## Computed distance to the site's neighbours and change in volume per atom in point defects in crystals that contain cobalt

The following 7 point defects in crystals that contain cobalt are listed with their distance to the site's neighbours and change in volume per atom, as calculated with CHGNet 0.3.0 in the program the chgnet package.

| crystal | crystal structure | defect | mean distance to neighbours (Å) | change in volume (%) |
|---|---|---|---|---|
| Fe2Co3Cu3 | P-4m2 | 16.7% Ni | 2.525 | 0.0 |
| Hf2CoCuGe2 | R3m | Ni-doped, cell of 24 atoms | 2.547 | 0.1 |
| MnCo2Si | Heusler | Pt-doped, cell of 32 atoms | 2.551 | 1.6 |
| VCo2WSi2 | Pmc2_1 | 12.5% Ni | 2.609 | 0.1 |
| V3Co | Pm-3n | 12.5% Ga | 2.650 | 1.3 |
| Co5Ir5Ru2 | P3m1 | 16.7% Pt | 2.651 | 0.4 |
| CoNiPt2Si4 | Pm | 25% Ag, +0.5% biaxial strain in the (001) plane | 2.705 | 2.4 |

As a rule, the crystals with the larger change in volume per atom are also those whose distance to the site's neighbours is larger. One counterexample is Pt-doped MnCo2Si, whose change in volume per atom of 1.6 % is larger than that of Co5Ir5Ru2 with 16.7% Pt (0.4 %), although its distance to the site's neighbours, 2.551 Å, is smaller than the 2.651 Å of Co5Ir5Ru2 with 16.7% Pt. Among these crystals, the distance to the site's neighbours is largest for CoNiPt2Si4 with 25% Ag and smallest for Fe2Co3Cu3 with 16.7% Ni, at 2.705 Å and 2.525 Å respectively.